This table gives the elastic constant C11 and mean nearest-neighbour distance of 14 crystals that contain germanium. All values were calculated with PET-OMat-S using UPET.

```
crystal,C11 (GPa),mean nearest-neighbour distance (Å)
W3MoSi4Ge4 (I4mm),399.79,2.6466
WSiGe (P4/nmm),311.57,2.6165
HfGeO4 (I-4m2),299.70,1.9502
Ge7C5 (R3),276.59,1.8638
Pt6Si2Ge (P-6),251.39,2.4642
Co3Ge (Cu3Au type),197.33,2.5230
CoNiSi2Ge2 (R-3m),194.74,2.3655
ZrNiGe2 (P4/nmm),179.94,2.5897
Gd3AlGe (Pm-3m),171.63,2.9319
Pt4GeTe5 (R-3m),134.90,2.7962
MnNiRhGe (F-43m),125.55,2.5779
CaCu2GeSe4 (I-42m),76.60,2.4829
HfSiGe2 (P-4m2),74.06,2.4899
GePb2C (R3m),63.23,2.4532
```

The smallest mean nearest-neighbour distance in this set is that of Ge7C5 (1.8638 Å), and the largest is that of Gd3AlGe (2.9319 Å). For these crystals, knowing the elastic constant C11 says little about the mean nearest-neighbour distance.